Here are 9 crystals of space group Pmm2 with their volume per atom and density, all calculated with PET-MAD-S 1.6 in UPET.

| crystal | volume per atom (Å³) | density (g/cm³) |
|---|---|---|
| Mg3HgTe3S | 31.369 | 4.6 |
| ScGeBiTe2S2 | 29.310 | 5.2 |
| Ge5Sn3 | 27.487 | 5.4 |
| BaSrTi2O6 | 12.466 | 5.6 |
| Cu3AsSe4 | 21.650 | 5.6 |
| Zn3Cd3SeS5 | 18.687 | 5.7 |
| GaIn3Sb3N | 27.545 | 6.0 |
| Ag3As | 17.714 | 9.3 |
| NbWC2 | 11.104 | 11.2 |

Crystals with a higher density mostly have a smaller volume per atom, though not without exception. Against this tendency, GaIn3Sb3N has a higher density than BaSrTi2O6 (6.0 g/cm³ against 5.6 g/cm³) and yet a larger volume per atom (27.545 Å³ against 12.466 Å³). Although GaIn3Sb3N takes up more room per atom than BaSrTi2O6, it is the denser of the two. Its mean atomic mass is 99.2 u compared with 41.7 u, and that outweighs the larger volume. Averaged over the crystals that contain sulfur, 3 in all, the volume per atom is 26.455 Å³. For the rest it is 19.661 Å³.